# Table of minimum direct gap, effective hole mass and effective electron mass for crystals of three elements

Below are 10 crystals of three elements with their minimum direct gap, effective hole mass and effective electron mass. The values come from calculations with vdW-DF-C09, run in SIESTA 5.4.2. All structures had been relaxed with PBEsol first. That is a different method from the one used here. The column for mean atomic mass follows directly from each formula.

```
crystal,structure,minimum direct gap (eV),mean atomic mass (u),hole mass (mₑ),electron mass (mₑ)
BiFeO3,R3c,0.822,62.6,2.93,4.0
ZrSi5N8,Pm,2.678,24.6,1.15,1.2
Si5GeN8,Pm,4.158,23.2,1.03,0.5
RbLuTe2,I4/mcm,1.657,128.9,0.97,0.9
Sc2Ga3Sb5,Imm2,0.764,90.8,0.93,0.5
KLuTe2,I4/mcm,1.514,117.3,0.83,1.0
Ga3AlN4,Pm,2.475,36.5,0.49,0.2
Sc3In2N5,R-3m,1.199,43.5,0.41,0.4
Al5BAs6,Pmm2,0.948,49.6,0.22,0.3
ZnCdSe2,P6_3mc,0.806,83.9,0.22,0.1
```

The effective electron mass is largest for BiFeO3 (4.0 mₑ) and smallest for ZnCdSe2 (0.1 mₑ). Crystals with a larger effective electron mass mostly have a larger effective hole mass. The tendency does not hold for KLuTe2 and Si5GeN8. The effective electron mass of KLuTe2 is larger (1.0 mₑ, against 0.5 mₑ for Si5GeN8). Its effective hole mass is smaller (0.83 mₑ, against 1.03 mₑ).